For 16 point defects in crystals that contain cadmium, this entry gives change in volume per atom and distance to the site's neighbours as obtained from PBEsol calculations in the unnamed code.

\begin{tabular}{lrrrr}
\hline
crystal & crystal structure & defect & change in volume (\%) & mean distance to neighbours (Å) \\
\hline
CdSO4 & Pmn2\_1 & H-doped, cell of 24 atoms & 2.882 & 1.56 \\
CdHg3Te4 & Pmm2 & 8.33\% Ga & -0.103 & 2.69 \\
Ga4CdO7 & C2/c & Ni-doped, cell of 24 atoms & -0.227 & 1.85 \\
Cd5HgSeS5 & P31m & 6.67\% As & 0.576 & 2.56 \\
Cd4Se3S & Cm & Bi-doped, cell of 32 atoms & 1.637 & 2.81 \\
ZnCdTe2 & P3m1 & Hg-doped, cell of 48 atoms & 0.079 & 2.79 \\
CdTe & zinc blende & Ta-doped, cell of 32 atoms & 0.350 & 2.70 \\
Sr2Cd5Pt5 & Amm2 & 16.7\% Ba & 0.566 & 3.55 \\
Cd3TeSe2 & P3m1 & 25\% P & -2.539 & 2.55 \\
Mg2Cd2Te3Se & C2 & Ga-doped, cell of 32 atoms & -0.046 & 2.73 \\
Cd8Se3S5 & P3m1 & 4.17\% Al & -0.186 & 2.42 \\
MgCdHgTe3 & P3m1 & Cl-doped, cell of 48 atoms & -1.006 & 2.98 \\
CdS & zinc blende & Na-doped, cell of 32 atoms & 0.563 & 2.65 \\
CdSbS2Br & C2/m & 25\% Se & -0.871 & 2.68 \\
Cd2TeS & P3m1 & 11.1\% Sb, +3\% biaxial strain in the (0001) plane & 1.031 & 2.77 \\
ZnCdO2 & P3m1 & In-doped, cell of 36 atoms & 1.958 & 2.10 \\
\hline
\end{tabular}

The change in volume per atom gives little guide to the distance to the site's neighbours here. In this set the distance to the site's neighbours is largest for Sr2Cd5Pt5 with 16.7% Ba (3.55 Å) and smallest for H-doped CdSO4 (1.56 Å).